Maximum shift of a host atom, defect formation energy and outward shift of the neighbours for a set of point defects in crystals that contain nitrogen

For 11 point defects in crystals that contain nitrogen I computed maximum shift of a host atom, defect formation energy and outward shift of the neighbours at the MACE-MPA-0+D3(BJ) level in MACE. The table gives the values.

| crystal | crystal structure | defect | max. shift of a host atom (Å) | defect formation energy (eV) | mean outward shift of neighbours (Å) |
|---|---|---|---|---|---|
| Al2GaN3 | P3m1 | Ga-on-Al antisite (site 3 of 4), cell of 48 atoms | 0.066 | 1.861 | 0.05 |
| Mg3ZnSi4N8 | P1 | N vacancy (site 2 of 8), cell of 31 atoms | 0.091 | 4.714 | -0.07 |
| Sc3AlN4 | C2/m | Al-on-Sc antisite (site 2 of 2), cell of 32 atoms | 0.091 | 1.995 | -0.07 |
| Sc3InN4 | R-3m | In vacancy, cell of 31 atoms | 0.104 | 2.876 | 0.10 |
| GaInN2 | P3m1 | In vacancy, cell of 35 atoms | 0.115 | 4.964 | -0.02 |
| Sc4InN5 | I4/m | N vacancy (next to 1 In and 5 Sc), cell of 29 atoms | 0.123 | 3.249 | 0.07 |
| Th2SeN2 | I4/mmm | Th vacancy, cell of 24 atoms | 0.141 | 10.791 | 0.14 |
| ScAl6GaN8 | C2/m | Al vacancy (site 2 of 3), cell of 47 atoms | 0.165 | 5.876 | 0.14 |
| Ge3N4 | P6_3/m | N vacancy (site 1 of 2), cell of 27 atoms | 0.183 | 2.187 | -0.13 |
| ZnAl6SiN8 | Pm | Al vacancy (site 1 of 4), cell of 31 atoms | 0.232 | 8.598 | 0.18 |
| Sc3AlIn2N6 | P4mm | Sc vacancy (site 2 of 3), cell of 47 atoms | 0.248 | 6.798 | 0.15 |

Sorting by outward shift of the neighbours shows a tendency: the crystals with a larger outward shift of the neighbours mostly have a higher defect formation energy. This does not hold for the In vacancy in Sc3InN4 and the In vacancy in GaInN2. Although the In vacancy in Sc3InN4 has the larger outward shift of the neighbours (0.10 Å against -0.02 Å), its defect formation energy of 2.876 eV is lower than that of the In vacancy in GaInN2, 4.964 eV. I find the highest defect formation energy for the Th vacancy in Th2SeN2 (10.791 eV) and the lowest for the Ga-on-Al antisite in Al2GaN3 (1.861 eV). The pure elements serve as the source and sink of exchanged atoms, and the defects are neutral.